For 11 films that contain nickel we list here the density of states near the Fermi level, mean nearest-neighbour distance and work function, which were obtained from calculations with r2SCAN, carried out in VASP 6.6.1.

```
crystal         crystal structure    film  DOS within 0.2 eV of the Fermi level (states/eV per atom)  mean nearest-neighbour distance (Å)  work function (eV)
MgGaNi2(110)              Heusler   4.1 Å                                                        0.5                                 2.47                 3.8
Zr2Ni(101)                 I4/mcm   4.0 Å                                                        1.1                                 2.50                 3.5
NiMo2(101)                 I4/mcm   7.4 Å                                                        1.0                                 2.43                 4.6
NiSbS(001)                  P2_13   8.8 Å                                                        0.5                                 2.36                 4.7
TiNiGe2(010)               Pmn2_1  11.5 Å                                                        0.5                                 2.46                 4.0
Ni2Cu3(001)                  C2/m  11.8 Å                                                        0.9                                 2.44                 4.5
CoNiSi2(100)                 P2_1   8.8 Å                                                        0.6                                 2.25                 5.1
Ni2SiGe(001)               P2_1/m  11.3 Å                                                        0.4                                 2.29                 4.6
TaNiB2(001)                  Pnma   4.1 Å                                                        0.6                                 1.93                 4.8
TiAlNi2(110)              Heusler   8.2 Å                                                        0.7                                 2.45                 4.3
KNi2Sb2P2(100)               Immm  12.6 Å                                                        0.5                                 2.42                 3.8
```

Comparing the mean nearest-neighbour distance with the work function, one finds that a larger mean nearest-neighbour distance goes with a smaller work function in most of the table. A departure from this tendency is seen for TiAlNi2(110) and KNi2Sb2P2(100). Of the two, TiAlNi2(110) has the larger mean nearest-neighbour distance, 2.45 Å compared with 2.42 Å, whereas its work function, 4.3 eV, is larger than the 3.8 eV of KNi2Sb2P2(100).